**Results for point defects in crystals that contain aluminium: density of states near the Fermi level and defect formation energy**

Calculations with PBEsol in GPAW yield the density of states near the Fermi level and defect formation energy of 7 point defects in crystals that contain aluminium, which the table collects.

| crystal | crystal structure | defect | DOS within 0.4 eV of the Fermi level (states/eV per atom) | defect formation energy (eV) |
|---|---|---|---|---|
| Al6Cu2Ru | P-3m1 | Cu vacancy, cell of 35 atoms | 0.362 | 0.934 |
| AlAg | R-3m | Ag interstitial, cell of 33 atoms | 0.320 | 2.552 |
| CaAl9CoAu | P-6m2 | Al vacancy (2-fold site), cell of 23 atoms | 0.296 | 0.732 |
| Hf4Al6AgAu | C2/m | Al vacancy (next to 2 Ag and 4 Al), cell of 35 atoms | 0.741 | 2.495 |
| AlCu | P2_1/m | Al vacancy (10-fold site), cell of 31 atoms | 0.254 | 0.735 |
| Ti2AlMo | Heusler | Ti vacancy, cell of 31 atoms | 0.777 | 3.077 |
| V2AlC | P6_3/mmc | C-on-Al antisite, cell of 32 atoms | 0.589 | 4.198 |

With 0.777 states/eV per atom, the Ti vacancy in Ti2AlMo has the highest density of states near the Fermi level of all, while the density of states near the Fermi level of the Al vacancy in AlCu, 0.254 states/eV per atom, is the lowest in the table. A higher density of states near the Fermi level is, for the most part, accompanied by a higher defect formation energy. The Cu vacancy in Al6Cu2Ru and the Ag interstitial in AlAg depart from this pattern. The density of states near the Fermi level is higher for the Cu vacancy in Al6Cu2Ru (0.362 states/eV per atom) than for the Ag interstitial in AlAg (0.320 states/eV per atom), yet the defect formation energy of the Cu vacancy in Al6Cu2Ru, at 0.934 eV, is lower than the 2.552 eV found for the Ag interstitial in AlAg. The defects carry no charge, and atoms removed or added are exchanged with the pure elements.